## Birefringence, elastic constant C12 and refractive index for a set of crystals that contain hafnium

Below are calculated values of birefringence, elastic constant C12 and refractive index for 6 crystals that contain hafnium. The calculations used PBEsol in VASP.

```
crystal,"birefringence, extraordinary less ordinary index",C12 (GPa),long-wavelength refractive index
HfCdO3 (R3c),-0.061,161.65,2.236
HfGeO3 (R3m),-0.089,142.26,2.220
MgHfZnSnO6 (R3),-0.042,132.06,2.082
Hf3N4 (I-43d),0.000,131.21,2.556
Ba2HfPbO6 (I4/m),0.021,87.79,2.283
BaNaHfNbO6 (F-43m),0.000,84.12,2.260
```

The elastic constant C12 ranges from 84.12 GPa for BaNaHfNbO6 to 161.65 GPa for HfCdO3. Where the elastic constant C12 is higher, the birefringence is mostly lower. HfCdO3 has a higher elastic constant C12 than HfGeO3, at 161.65 GPa against 142.26 GPa. Yet its birefringence is higher, at -0.061 against -0.089.